In this exercise we examine 6 point defects in crystals that contain manganese. The table reports their maximum atomic spin moment and substitution energy, each calculated with PBEsol as implemented in VASP 6.6.1.

\begin{tabular}{lrrrr}
\hline
crystal & crystal structure & defect & max. spin moment of an atom (μB) & substitution energy (eV) \\
\hline
CsMn2P2 & I4/mmm & Ba-doped, cell of 25 atoms & 1.85 & -1.08 \\
MnZnO3 & R32 & Pr-doped, cell of 40 atoms & 2.57 & -3.47 \\
Ca2Mn3O8 & C2/m & Cr-doped, cell of 26 atoms & 2.76 & -0.45 \\
MnZnNi6 & P4/mmm & Cu-doped, cell of 32 atoms & 2.99 & 0.74 \\
ScMnO3 & P6\_3cm & Y-doped, cell of 30 atoms & 3.49 & -0.18 \\
MnS & rock salt & Cd-doped, cell of 32 atoms & 3.92 & 0.52 \\
\hline
\end{tabular}

The highest substitution energy in the table belongs to Cu-doped MnZnNi6 (0.74 eV), the lowest to Pr-doped MnZnO3 (-3.47 eV). On the whole, crystals with a larger maximum atomic spin moment also have a higher substitution energy. One exception is Pr-doped MnZnO3. Its maximum atomic spin moment of 2.57 μB exceeds the 1.85 μB of Ba-doped CsMn2P2, while its substitution energy, at -3.47 eV, is lower than that of Ba-doped CsMn2P2, at -1.08 eV. For the 3 crystals that contain oxygen, the mean substitution energy amounts to -1.37 eV, compared with 0.06 eV for the remainder of the table.

The energies quoted are those of neutral defects, for atoms exchanged with the pure elements.